For 11 crystals that contain nitrogen I computed the minimum direct gaps with HSE06@PBE in GPAW, and the results are collected in the table below. The geometries used here come from an earlier relaxation with PBEsol. The mean atomic mass column comes straight from the chemical formula rather than from the calculations.

```json
[
  {"crystal": "HfSnN2", "structure": "Ima2", "mean atomic mass (u)": 81.30, "minimum direct gap (eV)": 2.285},
  {"crystal": "Sr3SbN", "structure": "Pm-3m", "mean atomic mass (u)": 79.73, "minimum direct gap (eV)": 1.164},
  {"crystal": "Y3GaN4", "structure": "Pm", "mean atomic mass (u)": 49.06, "minimum direct gap (eV)": 2.162},
  {"crystal": "AlGaIn2N4", "structure": "Pm", "mean atomic mass (u)": 47.80, "minimum direct gap (eV)": 1.729},
  {"crystal": "InAlN2", "structure": "P-6m2", "mean atomic mass (u)": 42.45, "minimum direct gap (eV)": 2.399},
  {"crystal": "Mg4PNCl2", "structure": "I-4m2", "mean atomic mass (u)": 26.64, "minimum direct gap (eV)": 2.780},
  {"crystal": "Al7InN8", "structure": "P3m1", "mean atomic mass (u)": 25.98, "minimum direct gap (eV)": 2.596},
  {"crystal": "GaAl3N4", "structure": "P-4m2", "mean atomic mass (u)": 25.84, "minimum direct gap (eV)": 4.626},
  {"crystal": "B5P4N", "structure": "Cm", "mean atomic mass (u)": 19.20, "minimum direct gap (eV)": 2.032},
  {"crystal": "Li12MoTeN8", "structure": "P-4m2", "mean atomic mass (u)": 19.04, "minimum direct gap (eV)": 3.930},
  {"crystal": "NaH2N", "structure": "Fddd", "mean atomic mass (u)": 9.75, "minimum direct gap (eV)": 3.287}
]
```

Looking at the minimum direct gap, the extremes are GaAl3N4 at 4.626 eV and Sr3SbN at 1.164 eV. Crystals with a higher mean atomic mass tend to have a smaller minimum direct gap, though the trend is not strict. The trend breaks for HfSnN2 relative to AlGaIn2N4, where a higher mean atomic mass (81.30 u rather than 47.80 u) comes with a minimum direct gap that is larger, namely 2.285 eV rather than 1.729 eV. Despite a very similar mean atomic mass, 19.20 u and 19.04 u, the minimum direct gap of B5P4N (2.032 eV) is clearly different from that of Li12MoTeN8 (3.930 eV).